Calculated values of minimum direct gaps follow for 8 crystals that contain zinc. Method: PBE. Program: GPAW 26.7.0. Relaxation of the structures was done first, with PBEsol. The mean atomic mass comes from the formula, not from the calculations.

\begin{tabular}{lrrr}
\hline
crystal & structure & minimum direct gap (eV) & mean atomic mass (u) \\
\hline
MgZnS2 & R3m & 2.50 & 38.45 \\
ZnGeN2 & Pna2\_1 & 1.92 & 41.51 \\
Zn6WTeN8 & Pm & 1.38 & 50.99 \\
SrZn2P2 & P-3m1 & 0.97 & 56.07 \\
MgZnHgTe3 & Imm2 & 0.81 & 112.18 \\
Na2Zn2SiSe & P4mm & 0.45 & 47.30 \\
ZnCdBi4Se8 & C2 & 0.40 & 117.53 \\
ZnAg2SnS4 & I-42m & 0.21 & 66.01 \\
\hline
\end{tabular}

The minimum direct gap ranges from 0.21 eV for ZnAg2SnS4 to 2.50 eV for MgZnS2. Crystals with a higher mean atomic mass mostly have a smaller minimum direct gap. One exception: SrZn2P2 has a higher mean atomic mass than Na2Zn2SiSe, 56.07 u against 47.30 u, but a larger minimum direct gap, 0.97 eV against 0.45 eV.